Formation energy and mean nearest-neighbour distance of crystals of four elements

The table lists the formation energy and mean nearest-neighbour distance of 10 crystals of four elements, as calculated with PBE in Quantum ESPRESSO 7.5. No calculation is involved in the mean atomic mass, which is given by the formula of each crystal.

```
crystal     structure  formation energy (eV/atom)  mean atomic mass (u)  mean nearest-neighbour distance (Å)
Cs2IrI3Cl3        R3m                      -1.051                 105.0                                 2.81
Al2CuPtRu2     P4/mmm                      -0.405                  85.8                                 2.58
ZnIn6SiN8        P3m1                      -0.053                  55.9                                 1.99
Y2AlFeO6        Fm-3m                      -2.644                  35.7                                 2.01
V4Ga2PN         P-3m1                      -0.527                  48.5                                 2.28
TiPt2IrSi4         Pm                      -0.623                  92.8                                 2.46
AlAu2PbO4       P-6m2                      -1.012                  86.5                                 2.08
ZrTi2Pb3O9       P4mm                      -2.365                  63.5                                 2.03
TiNbAlMo        F-43m                      -0.236                  65.9                                 2.78
GaInCu2O4       P-3m1                      -1.169                  47.0                                 1.92
```

The mean nearest-neighbour distance ranges from 1.92 Å for GaInCu2O4 to 2.81 Å for Cs2IrI3Cl3. In most cases, the mean nearest-neighbour distance is larger where the mean atomic mass is higher. One departure is seen for TiPt2IrSi4, whose mean atomic mass of 92.8 u is higher than the 65.9 u of TiNbAlMo, while its mean nearest-neighbour distance of 2.46 Å is smaller than the 2.78 Å of TiNbAlMo.